Here we look at 15 antimony-doped crystals that contain germanium. Their distance to the site's neighbours, change in volume per atom and substitution energy were calculated in MACE with MACE-MPA-0, and the table below shows the results.

```
crystal    crystal structure                                                               defect  mean distance to neighbours (Å)  change in volume (%)  substitution energy (eV)
Si7Ge                 P2_1/m                                           Sb-doped, cell of 32 atoms                           2.5822                 1.667                      0.67
GeSn2Te4                 P-1                                           Sb-doped, cell of 35 atoms                           3.0960                 0.391                      0.19
Si3Ge5                  P3m1                                           Sb-doped, cell of 32 atoms                           2.6077                 1.452                      0.51
Si11Ge                  P3m1                                           Sb-doped, cell of 48 atoms                           2.5732                 0.788                      0.59
GeSnTeSe                 R3m                                           Sb-doped, cell of 28 atoms                           2.7824                -0.865                      0.74
ScNbGe2O8                I-4                                           Sb-doped, cell of 24 atoms                           1.9813                 3.082                      1.03
Si3Ge                  P-4m2                                           Sb-doped, cell of 32 atoms                           2.5956                 1.260                      0.56
Si4Ge3Sn                P3m1                                           Sb-doped, cell of 32 atoms                           2.6132                -0.193                      0.19
SiGe             zinc blende                                           Sb-doped, cell of 32 atoms                           2.6334                 1.506                      0.26
HfGeO4                  Cmmm  Sb-doped, −0.8% biaxial strain in the (010) plane, cell of 24 atoms                           2.0005                 0.887                      1.18
SiGeSnN4                  Pm                                           Sb-doped, cell of 28 atoms                           1.9696                -0.196                      0.87
ZnGeO3                   R-3                                           Sb-doped, cell of 40 atoms                           2.0147                 2.173                      1.07
GePb             zinc blende                                           Sb-doped, cell of 32 atoms                           2.9531                 1.446                     -0.31
Ge3Sn                  P-3m1                                           Sb-doped, cell of 32 atoms                           2.7570                 1.515                      0.29
Si4Ge3C                 Amm2                                           Sb-doped, cell of 32 atoms                           2.5457                 2.672                      0.01
```

Of all the crystals here, Sb-doped HfGeO4 has the highest substitution energy (1.18 eV), while Sb-doped GePb has the lowest (-0.31 eV). There is a general tendency in the table for the distance to the site's neighbours to decrease as the substitution energy increases. You can see an exception in Sb-doped GeSnTeSe and Sb-doped Si4Ge3C: Sb-doped GeSnTeSe has the higher substitution energy of the two, 0.74 eV compared with 0.01 eV, and still its distance to the site's neighbours (2.7824 Å) is larger than that of Sb-doped Si4Ge3C (2.5457 Å). The 3 crystals that contain oxygen have a mean substitution energy of 1.09 eV, while the others average 0.38 eV.

In what follows the defects are neutral, and the energies assume that atoms are exchanged with the pure elements.